Net spin moment per atom, work function and density of states near the Fermi level across films that contain cobalt

Calculations with PBE in SIESTA supplied the net spin moment per atom, work function and density of states near the Fermi level shown for the 16 films that contain cobalt in this table. The crystal structures used here had been relaxed beforehand with PBEsol.

```
crystal,crystal structure,film,net moment per atom (μB),work function (eV),DOS within 0.2 eV of the Fermi level (states/eV per atom)
Fe3Co2Ni(100),Cmmm,5.7 Å,2.1,4.48,1.0
FeCo4(100),C2/m,7.1 Å,1.9,4.20,1.0
FeCo2Ni2(100),C2/m,10.6 Å,1.5,4.24,1.1
Co3Au(111),Cu3Au type,6.3 Å,1.3,4.79,0.8
MnCoSi(001),Pnma,13.6 Å,1.2,3.93,0.8
Co2NiPd(110),Pmmm,8.3 Å,1.2,4.87,1.2
MnCo2Si(110),Heusler,7.9 Å,1.1,4.57,0.7
CoNiPd(110),I4mm,7.3 Å,1.0,4.57,1.2
Co3Cu2(001),C2/m,11.8 Å,1.0,4.04,1.0
Co2B(101),I4/mcm,6.4 Å,0.7,4.42,1.2
Co3W(0001),P6_3/mmc,4.0 Å,0.5,4.69,1.1
FeCo2WP2(100),Pmn2_1,3.6 Å,0.5,4.51,1.0
Co3Mo(111),Cu3Au type,6.1 Å,0.4,4.81,1.3
CoRu3(100),Imm2,8.0 Å,0.3,4.19,1.4
CoNiB(010),Ima2,7.4 Å,0.3,3.94,1.0
CoNiSi2(110),Pmm2,6.5 Å,0.0,4.68,0.6
```

No consistent pattern links the net spin moment per atom to the density of states near the Fermi level among these crystals.